Using r2SCAN+rVV10 in VASP, we computed the maximum atomic spin moment and gap between filled and empty levels of 7 point defects in crystals that contain oxygen. The table summarizes what came out. Structural relaxation was done separately, with r2SCAN, ahead of the calculations reported here.

| crystal | crystal structure | defect | max. spin moment of an atom (μB) | gap between filled and empty levels (eV) |
|---|---|---|---|---|
| ScAlO3 | R32 | Al vacancy, cell of 39 atoms | 0.6 | 0.160 |
| Na3SbO4 | P-43n | Ge-doped, cell of 32 atoms | 0.2 | 0.000 |
| GeSn3O8 | Pmmm | N-doped, cell of 24 atoms | 0.6 | 1.554 |
| TaVO5 | Pnma | W-doped, cell of 28 atoms | 0.3 | 0.000 |
| TiSi3O8 | P2/m | 6.25% N | 0.6 | 1.429 |
| Na3BiO4 | P2/c | Ge-doped, cell of 32 atoms | 0.4 | 0.994 |
| K2MoO4 | C2/m | Sr-doped, cell of 28 atoms | 0.6 | 0.261 |

In most rows, a larger maximum atomic spin moment is paired with a larger gap between filled and empty levels. Treat this as a tendency, not a rule. The Al vacancy in ScAlO3 and Ge-doped Na3BiO4 go against this tendency. The maximum atomic spin moment of the Al vacancy in ScAlO3 (0.6 μB) is larger than that of Ge-doped Na3BiO4 (0.4 μB), yet its gap between filled and empty levels (0.160 eV) is smaller than the gap between filled and empty levels of Ge-doped Na3BiO4 (0.994 eV).